## The transverse speed of sound and minimum optical phonon frequency of crystals that contain nickel

This section collects the transverse speed of sound and minimum optical phonon frequency of 10 crystals that contain nickel. Every value was obtained from SevenNet-0 calculations carried out in SevenNet.

```
crystal     structure  transverse speed of sound (km/s)  min. optical phonon at Γ (cm⁻¹)
Co2NiRuSi8       C2/m                              1.68                           −38.23
NiPd2PtGe4         Pm                              1.42                            53.46
Fe2NiPt          R-3m                              1.83                            54.83
InNi2CuBi        P3m1                              1.28                            58.96
CoNiPd4Sn2       Pmmm                              1.96                            64.51
Ni2BiSb         P-6m2                              1.66                            81.54
Ni3IrSi3Ge         Pm                              2.09                            90.24
Co2NiPd          Pmmm                              2.60                            96.74
ZrNiSi2        Pmn2_1                              2.74                           104.84
BeFeNi2        P4/mmm                              1.97                           109.24
```

Among all entries, the highest minimum optical phonon frequency is found for BeFeNi2 and the lowest minimum optical phonon frequency for Co2NiRuSi8, with values of 109.24 cm⁻¹ and −38.23 cm⁻¹ respectively. Sorting the crystals by minimum optical phonon frequency reveals a general tendency for the transverse speed of sound to be higher where the minimum optical phonon frequency is higher. The trend does not hold for every pair. For InNi2CuBi the minimum optical phonon frequency is 58.96 cm⁻¹, higher than the −38.23 cm⁻¹ of Co2NiRuSi8, but the transverse speed of sound of InNi2CuBi is 1.28 km/s, which is lower than the 1.68 km/s found for Co2NiRuSi8. Separating the table into the 3 crystals that contain cobalt and the rest gives mean values of the minimum optical phonon frequency of 41.01 cm⁻¹ and 79.02 cm⁻¹ respectively. An imaginary phonon frequency is shown in the table as a negative value. Any such value means that this form of the structure is not stable.